Point defects in crystals that contain selenium: maximum gap near the Fermi level and distance to the site's neighbours

The table below lists maximum gap near the Fermi level and distance to the site's neighbours for 7 point defects in crystals that contain selenium, calculated with rev-vdW-DF2 in VASP.

```
crystal    crystal structure                      defect  max. gap near the Fermi level (eV)  mean distance to neighbours (Å)
Ga4Se3S                 P3m1                    6.25% Si                               0.609                           2.4044
Sn2SeS3                   Cm                    16.7% Cl                               0.536                           2.8023
Hf3SeS5                 P3m1  Zr-doped, cell of 36 atoms                               0.439                           2.6189
PbSe               rock salt                     6.25% I                               0.312                           3.2787
Mo2Te3Se                P3m1   P-doped, cell of 24 atoms                               0.304                           2.4258
Sn2Se3S               P2_1/m                    12.5% In                               0.282                           2.7399
W2Mo2Se7S               P3m1  Fe-doped, cell of 36 atoms                               0.267                           2.4496
```

The distance to the site's neighbours of PbSe with 6.25% I is the largest in the set (3.2787 Å), and that of Ga4Se3S with 6.25% Si is the smallest (2.4044 Å). Knowing the maximum gap near the Fermi level of a crystal here tells you little about its distance to the site's neighbours.